Calculated band gap, formation energy and mean nearest-neighbour distance across crystals that contain scandium

The table lists the band gap, formation energy and mean nearest-neighbour distance of 9 crystals that contain scandium, which we calculate with PBEsol in the unnamed plane-wave code.

```
crystal              band gap (eV)  formation energy (eV/atom)  mean nearest-neighbour distance (Å)
ThSc3 (Cu3Au type)             0.0                        0.03                                 3.29
ScTlTe2 (I4/mcm)               0.9                       -0.72                                 2.99
ScGeBiTe4 (Cmme)               0.0                       -0.41                                 2.93
Sc2Al3Ga (R-3m)                0.0                       -0.53                                 2.79
Sc2AlGa3 (R-3m)                0.0                       -0.57                                 2.75
ScRuGe (P-62m)                 0.0                       -0.83                                 2.58
Y2Sc2GaIn2N7 (Imm2)            1.2                       -1.01                                 2.25
ScZrTaO6 (P4_2nm)              3.3                       -3.31                                 2.01
Sc2BN3 (P4/mmm)                0.0                       -0.80                                 1.87
```

At 0.03 eV/atom, the formation energy of ThSc3 exceeds that of every other crystal here, and at -3.31 eV/atom, the formation energy of ScZrTaO6 falls below all the rest. Crystals with a larger mean nearest-neighbour distance mostly have a higher formation energy as well. One exception involves ScTlTe2 and Sc2Al3Ga. The mean nearest-neighbour distance of ScTlTe2 is larger (2.99 Å against 2.79 Å), but its formation energy is lower (-0.72 eV/atom against -0.53 eV/atom).

Measured band gaps are usually larger than those that PBEsol yields. Some of these crystals exist only on paper, and calculations like these do not reveal whether every one of them can be made.